### Crystals of three elements: volume per atom and density

Below are volume per atom and density for 9 crystals of three elements, as obtained from calculations with PBE in VASP 6.6.1. The column for mean atomic mass is computed from the formula alone.

| crystal | structure | mean atomic mass (u) | volume per atom (Å³) | density (g/cm³) |
|---|---|---|---|---|
| AgPdCl3 | cubic perovskite | 64.13 | 24.9 | 4.3 |
| KAl3O | P4mm | 27.21 | 23.5 | 1.9 |
| CuAgS2 | P3m1 | 58.88 | 20.1 | 4.9 |
| BaMoO3 | cubic perovskite | 56.26 | 13.5 | 6.9 |
| Zn3BH4 | P-43m | 26.37 | 12.0 | 3.7 |
| PdGeF4 | F-43m | 42.51 | 11.8 | 6.0 |
| BaTaH5 | P4/mmm | 46.19 | 11.4 | 6.7 |
| VAl4N5 | P-1 | 22.89 | 8.5 | 4.5 |
| B3C2Br | I4/mmm | 22.73 | 8.4 | 4.5 |

Of all entries, AgPdCl3 shows the largest volume per atom (24.9 Å³) and B3C2Br the smallest (8.4 Å³). The data show a tendency for volume per atom to increase with mean atomic mass: entries with a higher mean atomic mass mostly have a larger volume per atom. The tendency does not hold for BaMoO3 compared with KAl3O. With mean atomic mass values of 56.26 u and 27.21 u, their volumes per atom are 13.5 Å³ and 23.5 Å³, so the volume per atom of BaMoO3 is smaller.